Calculations with PBEsol, carried out in GPAW 26.7.0, provided the defect formation energy and maximum gap near the Fermi level of the 8 point defects in crystals that contain indium given in the table.

```
crystal        crystal structure                                             defect  defect formation energy (eV)  max. gap near the Fermi level (eV)
GaInCu2Te4                   I-4                       In vacancy, cell of 31 atoms                           1.8                                 0.3
CsInO2                  P6_3/mmc                  In interstitial, cell of 33 atoms                           6.2                                 0.7
Y3ScAl4In4N12               P3m1   Y-on-In antisite (site 1 of 2), cell of 24 atoms                          -4.0                                 1.4
AlInP2                     P-4m2                 In-on-P antisite, cell of 32 atoms                           3.4                                 0.2
AlInCu2Se4                   I-4                       In vacancy, cell of 31 atoms                           2.4                                 0.4
ScInN2                      P3m1                Sc-on-In antisite, cell of 36 atoms                          -3.6                                 1.7
Al5InAs5P                     Cm  In-on-Al antisite (site 3 of 5), cell of 36 atoms                           0.5                                 1.2
Al2InAsP2                   Imm2                As-on-In antisite, cell of 30 atoms                           1.6                                 0.4
```

The maximum gap near the Fermi level ranges from 0.2 eV for the In-on-P antisite in AlInP2 to 1.7 eV for the Sc-on-In antisite in ScInN2. In general, a larger maximum gap near the Fermi level is accompanied by a lower defect formation energy. One deviation from the trend is found when the In interstitial in CsInO2 is compared with the In vacancy in GaInCu2Te4: with a larger maximum gap near the Fermi level (0.7 eV against 0.3 eV), the In interstitial in CsInO2 nevertheless has a defect formation energy that is higher (6.2 eV against 1.8 eV). Neutral defects were assumed throughout. The energies correspond to atoms being exchanged with the pure elements.